Below you will find 12 crystals of space group Fm-3m. Their band gaps were calculated with mBJ, and VASP 6.6.1 was the program used. As a preparation step, all crystal structures were relaxed with PBEsol. Keep in mind that the mean atomic mass needs no calculation of this kind, since the formula already fixes it. One caution: a calculation like this cannot show that all of these crystals can be made, and some of them exist only on paper.

```
crystal,band gap (eV),mean atomic mass (u)
Tl2SiF6,6.49,61
Ca6HfO8,5.81,36
Ca6ZrO8,5.52,31
Ca6TiO8,4.69,28
ZrSnPb2O6,3.70,72
TiSnPb2O6,3.23,68
BaSrTi2O6,2.78,42
Rb2MgZnH6,2.57,27
K3Sb,2.08,60
WSeO6,1.71,45
K2AgBiI6,1.30,116
Li3Sb,1.22,36
```

Next, look at mean atomic mass against band gap. Here the values do not follow any clear pattern. A clear trend appears in Ca6TiO8 4.69 eV, Ca6ZrO8 5.52 eV, Ca6HfO8 5.81 eV. Going down the group for the one element that changes, the band gap goes up at every step. Looking down the column, Tl2SiF6 has the largest band gap in the table (6.49 eV), while Li3Sb has the smallest (1.22 eV).